Table of lattice parameter c, volume per atom, band gap and density for crystals of space group I-4

This table summarises the lattice parameter c, volume per atom, band gap and density of 11 crystals of space group I-4. Each value comes from a HISS calculation run in the unnamed code. Some of the crystals considered here exist only on paper, and the calculations do not show which of them can be made.

| crystal | c (Å) | volume per atom (Å³) | band gap (eV) | density (g/cm³) |
|---|---|---|---|---|
| AlCu2BS4 | 9.77 | 16.2 | 3.492 | 3.75 |
| Cu2ZnSnS4 | 10.82 | 20.0 | 2.099 | 4.57 |
| MgBeSi2As4 | 10.83 | 20.9 | 2.059 | 3.87 |
| ZnCuAgSnS4 | 11.03 | 21.4 | 2.092 | 4.69 |
| MgBeGe2As4 | 11.11 | 21.8 | 1.650 | 4.54 |
| ZnAg2SnS4 | 10.84 | 23.0 | 2.300 | 4.77 |
| Cu2ZnSnSe4 | 11.36 | 23.1 | 1.419 | 5.62 |
| MgCuAgSiSe4 | 11.36 | 23.5 | 2.404 | 4.77 |
| LiGa2AgSe4 | 10.85 | 23.9 | 2.828 | 4.95 |
| MgBePb2As4 | 11.96 | 25.6 | 0.701 | 6.07 |
| CdCuAgGeTe4 | 12.28 | 30.2 | 0.995 | 5.97 |

Sorting the table by volume per atom shows the density generally increasing as well, with some exceptions. The tendency does not hold for MgBeSi2As4 and Cu2ZnSnS4. The volume per atom is 20.9 Å³ for MgBeSi2As4 and 20.0 Å³ for Cu2ZnSnS4, while the density is 3.87 g/cm³ and 4.57 g/cm³ respectively, so the density of MgBeSi2As4 is lower. For any crystal, the density equals the mean atomic mass over the volume per atom. When these are given in u and Å³, a factor of 1.6605 converts the ratio to g/cm³.